Results for crystals that contain antimony: Poisson's ratio, minimum optical phonon frequency and shear modulus

This entry gives the calculated Poisson's ratio, minimum optical phonon frequency and shear modulus for 16 crystals that contain antimony, obtained with PET-OMat-S+D3(BJ) in UPET. The calculations do not produce the mean atomic mass. The formula alone determines it.

\begin{tabular}{lrrrr}
\hline
crystal & Poisson's ratio & min. optical phonon at Γ (cm⁻¹) & mean atomic mass (u) & shear modulus (GPa) \\
\hline
Sb2Te3 (Pnma) & 0.3411 & 13 & 125 & 10.0 \\
Sb2S2IBr (Pmn2\_1) & 0.2771 & 30 & 86 & 11.6 \\
SbAsSe3 (Pnma) & 0.3186 & 14 & 87 & 11.7 \\
BiSb3Te3S3 (R3m) & 0.3090 & 13 & 105 & 13.9 \\
InSb3Te4Se2 (Cm) & 0.3130 & 22 & 115 & 14.6 \\
BiSb3Te3S3 (Cm) & 0.2802 & 35 & 105 & 17.5 \\
Sb3AsTe4Se2 (R3m) & 0.2786 & 22 & 111 & 18.0 \\
BiSbTeSe2 (P2/m) & 0.2850 & 37 & 123 & 18.2 \\
BiSb3Te3Se3 (Pm) & 0.2675 & 44 & 119 & 19.5 \\
GaInSb2 (Pmc2\_1) & 0.2863 & 26 & 107 & 22.1 \\
In4BSb3As2 (Cm) & 0.2971 & 33 & 99 & 25.2 \\
Ga4B2Sb3As3 (P3m1) & 0.3137 & 25 & 74 & 27.2 \\
ScSbSe3 (Pnma) & 0.2770 & 35 & 81 & 27.2 \\
Ga4In2Sb3As3 (P3m1) & 0.2772 & 26 & 92 & 28.0 \\
AlGa2Sb2As (Imm2) & 0.2603 & 51 & 81 & 32.0 \\
AlGa2SbP2 (Cm) & 0.2588 & 70 & 58 & 40.4 \\
\hline
\end{tabular}

Sb2Te3 shows the highest Poisson's ratio in the table, at 0.3411, while AlGa2SbP2 shows the lowest Poisson's ratio, at 0.2588. In most pairs of crystals, the one with the higher minimum optical phonon frequency has the lower Poisson's ratio. Against the trend, the Poisson's ratio of BiSbTeSe2 is higher than that of Sb2S2IBr, 0.2850 against 0.2771, although its minimum optical phonon frequency is higher, 37 cm⁻¹ against 30 cm⁻¹. Such calculations do not reveal whether each of these crystals can be made. A few of them exist only on paper.